This table covers 10 crystals of space group R3m. Listed are minimum direct gaps, calculated at the HSE06 level with the unnamed code. All structures had been relaxed with r2SCAN before these calculations. Mean atomic mass comes directly from the chemical formula, not from the calculations.

```
crystal,minimum direct gap (eV),mean atomic mass (u)
In7As5P2,0.590,88.59
MgZnO2,3.207,30.42
VGa3O7,5.012,33.83
Ga4In3Sb7,0.178,105.41
Sc2O3,5.277,27.58
Ga4In3As7,0.540,81.99
Cd3Hg2Te5,0.634,137.64
Ga4In3P7,1.639,60.01
ZnSe,2.464,72.18
Ga7As5P2,1.646,66.04
```

In most pairs of crystals, the one with the larger minimum direct gap has the lower mean atomic mass. Cd3Hg2Te5 and Ga4In3As7 do not fit this pattern. Minimum direct gap is larger for Cd3Hg2Te5 (0.634 eV against 0.540 eV), while its mean atomic mass is higher (137.64 u against 81.99 u). Minimum direct gap is largest for Sc2O3 (5.277 eV) and smallest for Ga4In3Sb7 (0.178 eV). Going down the group gives a falling minimum direct gap at every step: Ga4In3P7 1.639 eV, Ga4In3As7 0.540 eV, Ga4In3Sb7 0.178 eV. The 3 crystals that contain oxygen have a mean minimum direct gap of 4.499 eV. The others average 1.099 eV.